## Calculated defect formation energy, density of states near the Fermi level and maximum shift of a host atom for carbon vacancies in crystals that contain carbon

The table gives calculated values of the defect formation energy, density of states near the Fermi level and maximum shift of a host atom for 14 carbon vacancies in crystals that contain carbon. The calculations were done in the unnamed plane-wave code with PBEsol.

```
crystal     crystal structure                                               defect  defect formation energy (eV)  DOS within 0.4 eV of the Fermi level (states/eV per atom)  max. shift of a host atom (Å)
Si9GeC4                    Cm            C vacancy (site 4 of 4), cell of 41 atoms                          −0.1                                                       0.16                          1.370
W2C                      Pbcn                          C vacancy, cell of 23 atoms                           0.4                                                       0.48                          0.061
TiMo2SiC4                P3m1            C vacancy (site 6 of 8), cell of 47 atoms                           0.5                                                       0.48                          0.452
TiTaNb2C4                P4mm  C vacancy (next to 5 Nb and 1 Ti), cell of 31 atoms                           0.5                                                       0.34                          0.092
ZrTa4C5                  C2/m  C vacancy (next to 5 Ta and 1 Zr), cell of 29 atoms                           0.6                                                       0.31                          0.110
Hf2TiC3                I4/mmm  C vacancy (next to 2 Hf and 4 Ti), cell of 29 atoms                           0.7                                                       0.21                          0.153
Ti3MoSi2C6                 C2            C vacancy (site 1 of 3), cell of 35 atoms                           1.0                                                       0.47                          0.152
Nb6BC3                   Amm2            C vacancy (next to 1 B), cell of 29 atoms                           1.2                                                       0.40                          0.077
HfTiCN                   R-3m                          C vacancy, cell of 31 atoms                           1.3                                                       0.32                          0.082
Hf4WC5                   R-3m            C vacancy (site 2 of 3), cell of 29 atoms                           1.4                                                       0.26                          0.086
TaNbSi2C4                P3m1  C vacancy (next to 3 Si and 1 Ta), cell of 31 atoms                           1.8                                                       0.44                          0.311
TiNbC                    P3m1                          C vacancy, cell of 26 atoms                           2.4                                                       0.79                          0.105
Hf3GaC                   Cmcm                          C vacancy, cell of 29 atoms                           2.9                                                       0.62                          0.055
LuYB4C4                  P4/m                          C vacancy, cell of 39 atoms                           3.3                                                       0.17                          0.494
```

The density of states near the Fermi level and the defect formation energy do not seem to be related in any clear way for these crystals. The defect formation energy ranges from −0.1 eV for the C vacancy in Si9GeC4 up to 3.3 eV for the C vacancy in LuYB4C4.